Crystals that contain oxygen and their band gap and volume per atom

We calculated the band gap and volume per atom of 14 crystals that contain oxygen with rev-vdW-DF2. The runs were done in CP2K. The table shows the results. The calculations do not give the mean atomic mass. The formula does.

| crystal | structure | mean atomic mass (u) | band gap (eV) | volume per atom (Å³) |
|---|---|---|---|---|
| Al2O3 | R-3c | 20 | 5.9 | 8.70 |
| SiO2 | P6_422 | 20 | 5.4 | 13.83 |
| SiGeO4 | Cmmm | 27 | 2.8 | 8.79 |
| LaCuO2 | R-3m | 59 | 2.6 | 18.43 |
| Ba2TaBiO6 | C2/m | 76 | 2.6 | 16.13 |
| Sr3ZrHfTiO9 | Amm2 | 48 | 2.5 | 13.52 |
| LiNbO3 | R-3c | 30 | 2.4 | 10.90 |
| HfSnPb2O6 | I4mm | 81 | 2.4 | 14.25 |
| CsO | P6_3/mmc | 74 | 1.9 | 25.50 |
| InBrO | Pmmn | 70 | 1.8 | 22.05 |
| GeSnO2 | P4/nmm | 56 | 1.1 | 16.82 |
| NbO2 | CdI2 type | 42 | 0.0 | 12.77 |
| Sr2TiNbO6 | P4/mmm | 41 | 0.0 | 12.78 |
| Ru2BiAsO6 | R3 | 58 | 0.0 | 12.05 |

Crystals with a larger volume per atom mostly have a higher mean atomic mass. Compare SiO2 and Ru2BiAsO6. SiO2 has a larger volume per atom, 13.83 Å³ against 12.05 Å³. Yet its mean atomic mass is lower, 20 u against 58 u.